Computed mean nearest-neighbour distance, elastic constant C13 and formation energy for a set of crystals that contain carbon

This section reports the mean nearest-neighbour distance, elastic constant C13 and formation energy of 13 crystals that contain carbon. The values were calculated with VASP 6.6.1, using r2SCAN.

| crystal | structure | mean nearest-neighbour distance (Å) | C13 (GPa) | formation energy (eV/atom) |
|---|---|---|---|---|
| SnC | P6_3mc | 2.1850 | 52.9 | 0.694 |
| Si2PbC3 | P6_3mc | 1.9254 | 53.8 | 0.464 |
| GeC | wurtzite | 1.9757 | 44.3 | 0.316 |
| Si3C | P-4m2 | 2.0611 | 82.3 | 0.231 |
| Si2SnC3 | P6_3mc | 1.9164 | 58.1 | 0.156 |
| InSiCN | P3m1 | 1.8952 | 79.2 | -0.197 |
| Rb2PtC2 | P-3m1 | 2.1654 | 8.1 | -0.212 |
| MoC | WC type | 2.1957 | 163.2 | -0.213 |
| ZrMoC2 | P4/mmm | 2.2455 | 120.0 | -0.446 |
| Ta2NbC3 | P-3m1 | 2.2295 | 202.2 | -0.719 |
| Ti3AlC2 | P6_3/mmc | 2.2320 | 71.5 | -0.925 |
| ZrHfC2 | P4/mmm | 2.3366 | 111.5 | -1.121 |
| Al4CN2O | I-42m | 1.9057 | 142.9 | -1.560 |

The elastic constants C13 roughly run against the formation energies, with the lower elastic constants C13 found mostly among the crystals of higher formation energy. A counterexample is Si2PbC3, whose formation energy (0.464 eV/atom) is higher than that of Rb2PtC2 (-0.212 eV/atom) but whose elastic constant C13 (53.8 GPa) is higher than the value for Rb2PtC2 (8.1 GPa). The formation energy hardly distinguishes Rb2PtC2 from MoC, at -0.212 eV/atom and -0.213 eV/atom, whereas their elastic constants C13 differ markedly, 8.1 GPa against 163.2 GPa.